We compute the net spin moment per atom and band gap of 9 crystals that contain gadolinium with HSE06, using the unnamed code, and collect the results in the table below. We relax all crystal structures with PBE before these calculations. The mean atomic mass column reflects the composition only and is not a result of the calculations.

```
crystal	net moment per atom (μB)	mean atomic mass (u)	band gap (eV)
KGdIr2Se6 (P4/mmm)	0.761	105.46	0.000
GdLuO3 (Pnma)	1.400	76.04	5.842
Gd2O3 (R-3c)	2.800	72.50	5.343
Gd4Lu3ScO12 (P-1)	1.400	69.54	6.006
Gd4LuSc3O12 (P-1)	1.400	56.54	6.046
GdScO3 (Pnma)	1.400	50.04	6.067
GdV2BiO8 (I-4m2)	0.583	49.68	4.139
GdErV2O8 (I-4m2)	0.833	46.20	0.000
GdVO4 (I4_1/amd)	1.167	45.36	4.374
```

The band gap and the net spin moment per atom follow a common trend: where the band gap is larger, the net spin moment per atom is usually larger too. Gd4LuSc3O12 and Gd2O3 illustrate a departure: the band gap is 6.046 eV for Gd4LuSc3O12 and 5.343 eV for Gd2O3, but the net spin moment per atom of Gd4LuSc3O12 (1.400 μB) is smaller than that of Gd2O3 (2.800 μB). For the 3 entries that contain scandium, the average band gap comes to 6.040 eV, while the remaining entries average 3.283 eV.